### The mean nearest-neighbour distance and density of crystals of space group P-3m1

The following data cover 9 crystals of space group P-3m1. Their mean nearest-neighbour distance and density were calculated with PET-OMAD-S, using UPET 0.3.1. The column of mean atomic mass follows directly from each formula rather than from the calculations.

| crystal | mean atomic mass (u) | mean nearest-neighbour distance (Å) | density (g/cm³) |
|---|---|---|---|
| Si3Ge | 39.2 | 2.3659 | 3.2 |
| Si3Sn | 50.7 | 2.4167 | 3.6 |
| Si3Pb | 72.9 | 2.4329 | 5.0 |
| AlIn2P3 | 58.3 | 2.6221 | 5.1 |
| ScGaCu2O4 | 38.2 | 1.8816 | 5.4 |
| LaGa2N3 | 53.4 | 2.2305 | 7.4 |
| ZrHfNbN3 | 67.4 | 2.2227 | 10.0 |
| Ta2Nb4C3 | 85.5 | 2.1797 | 10.3 |
| HfNb2N3 | 67.7 | 2.2015 | 10.5 |

There is a general tendency for a larger mean nearest-neighbour distance to be accompanied by a lower density. The tendency does not hold for AlIn2P3 and Si3Ge. Here the crystal with the larger mean nearest-neighbour distance, AlIn2P3 (2.6221 Å against 2.3659 Å), has the higher density (5.1 g/cm³ against 3.2 g/cm³). ZrHfNbN3 and ScGaCu2O4 likewise break the trend. The mean nearest-neighbour distance of ZrHfNbN3 is larger, at 2.2227 Å compared with 1.8816 Å, whereas its density is higher: 10.0 g/cm³ against 5.4 g/cm³ for ScGaCu2O4. Averaged over the 3 crystals that contain niobium, the density is 10.3 g/cm³. For the others the mean is 5.0 g/cm³. The values of density span the interval between Si3Ge, with 3.2 g/cm³, and HfNb2N3, with 10.5 g/cm³. The mean nearest-neighbour distance of LaGa2N3, 2.2305 Å, is close to that of HfNb2N3, 2.2015 Å. Their densities, however, are 7.4 g/cm³ and 10.5 g/cm³.